**Crystals that contain zinc and their longitudinal speed of sound and elastic constant C12**

The table lists the longitudinal speed of sound and elastic constant C12 of 19 crystals that contain zinc. All values were calculated with SevenNet-l3i5+D3(BJ) in SevenNet 0.13.0.

| crystal | longitudinal speed of sound (km/s) | C12 (GPa) |
|---|---|---|
| TiZn2PbO6 (R3) | 5.836 | 144 |
| Zn3HgTe4 (P3m1) | 3.228 | 39 |
| HfZn2GeO6 (R3) | 6.469 | 161 |
| MgZn2Cd3Te6 (P3m1) | 3.262 | 36 |
| ZnHgSeS (R3m) | 3.387 | 43 |
| ZnHgSe2 (P6_3mc) | 3.259 | 44 |
| ZnHgS2 (P3m1) | 3.805 | 53 |
| ZnPbP2 (I-42d) | 3.832 | 44 |
| ScZnInO4 (R3m) | 6.284 | 141 |
| HfZn4SiO8 (I-4) | 5.227 | 105 |
| HfZn2PbO6 (R3) | 5.211 | 132 |
| HfZn2SnO6 (R3) | 5.968 | 142 |
| Zn2AlAgO4 (I-42m) | 5.361 | 124 |
| ZnHgTeSe (R3m) | 3.116 | 39 |
| Zn4SiSnO8 (I-4) | 5.444 | 99 |
| Zn4SiGeO8 (I-4) | 6.041 | 110 |
| Sc3Zn2AlO8 (R-3m) | 7.610 | 117 |
| Zn2AlIn3O8 (R-3m) | 6.279 | 117 |
| ZnAlTlO4 (R3m) | 5.426 | 121 |

Crystals with a higher longitudinal speed of sound mostly have a higher elastic constant C12 as well. Sc3Zn2AlO8 and TiZn2PbO6 go against this trend. Sc3Zn2AlO8 has the higher longitudinal speed of sound of the two, 7.610 km/s against 5.836 km/s. Yet its elastic constant C12 is lower: 117 GPa against 144 GPa. In the series HfZn2GeO6 161 GPa, HfZn2SnO6 142 GPa, HfZn2PbO6 132 GPa, one element moves down its group. The elastic constant C12 decreases with each step. Among these crystals, 12 contain oxygen. Their mean elastic constant C12 is 126 GPa. For the rest it is 43 GPa.